The table lists the mean nearest-neighbour distance and surface energy of 12 films that contain antimony, all calculated with PET-OMAD-S in UPET 0.3.1.

```
crystal            crystal structure    film  mean nearest-neighbour distance (Å)  surface energy (J/m²)
AlGa2Sb2As(11-20)               P3m1   4.2 Å                                2.513                  0.483
Ba2AgSb(110)                 Heusler   5.8 Å                                3.368                  0.412
IrSbS(100)                    Pmn2_1   9.6 Å                                2.372                  1.445
In5Sb2P3(11-20)                  R3m   6.5 Å                                2.619                  0.528
RuSbS(001)                    P2_1/c  11.5 Å                                2.364                  1.125
Al5SbAs4(11-20)                  R3m   4.1 Å                                2.431                  0.624
InAu3Sb2(100)                 I4/mmm   4.0 Å                                2.655                  0.497
PtSb2(10-10)                   P-3m1   3.5 Å                                2.596                  0.751
AlGaSbP(11-20)                   R3m   4.1 Å                                2.382                  0.566
In2SbP(11-20)                    R3m   8.9 Å                                2.608                  0.443
Ga3SbAsP(010)                   Imm2   4.1 Å                                2.393                  0.540
Sn2SbBr(11-20)                 P-6m2   4.3 Å                                2.890                  0.319
```

Where the mean nearest-neighbour distance was larger, the surface energy was usually lower. The tendency did not hold for PtSb2(10-10) and Ga3SbAsP(010). PtSb2(10-10) had a mean nearest-neighbour distance of 2.596 Å and a surface energy of 0.751 J/m², while Ga3SbAsP(010) had 2.393 Å and 0.540 J/m², so the larger mean nearest-neighbour distance came with the higher surface energy. For IrSbS(100) the mean nearest-neighbour distance was 2.372 Å and the surface energy 1.445 J/m². For Ga3SbAsP(010) the mean nearest-neighbour distance was almost the same, 2.393 Å, while the surface energy was clearly different, 0.540 J/m². No crystal in the table had a surface energy above that of IrSbS(100), which was 1.445 J/m², or below that of Sn2SbBr(11-20), which was 0.319 J/m².